Given below: electron affinity and minimum direct gap of 19 single layers. All values were calculated with PBE, using CP2K 2026.2.

| crystal | electron affinity (eV) | minimum direct gap (eV) |
|---|---|---|
| HfTiSe4 | 5.5 | 0.15 |
| NiPtO4 | 7.0 | 0.56 |
| Zr2TiSe6 | 5.4 | 0.61 |
| GaGeBiSe4 | 4.9 | 0.64 |
| P2Te2Se | 3.0 | 0.83 |
| NbIBrO | 4.5 | 0.92 |
| TiSeS | 5.7 | 0.93 |
| BiSb3Se6 | 5.0 | 0.96 |
| NaGaI4 | 5.1 | 1.07 |
| Pt2SnSe6 | 4.5 | 1.37 |
| Sc2CdSe4 | 4.2 | 1.48 |
| NaInI4 | 4.9 | 1.52 |
| Hf3Se5S | 5.0 | 1.60 |
| Cu2MoS4 | 4.4 | 1.61 |
| Y2Te2Se | 4.6 | 1.63 |
| AuCl | 3.5 | 2.21 |
| MgZnO2 | 3.6 | 2.62 |
| YBiI6 | 3.7 | 2.91 |
| CaHI | 3.0 | 4.27 |

The minimum direct gap tends to be smaller where the electron affinity is larger. Y2Te2Se and P2Te2Se go against this. Y2Te2Se has the larger electron affinity (4.6 eV against 3.0 eV), yet its minimum direct gap is larger: 1.63 eV against 0.83 eV.

A further counterexample is Hf3Se5S compared with NbIBrO. Its electron affinity is larger (5.0 eV against 4.5 eV), and its minimum direct gap is nevertheless larger (1.60 eV against 0.92 eV). For the 3 crystals that contain titanium, the electron affinity averages 5.5 eV. For the remaining crystals it averages 4.4 eV.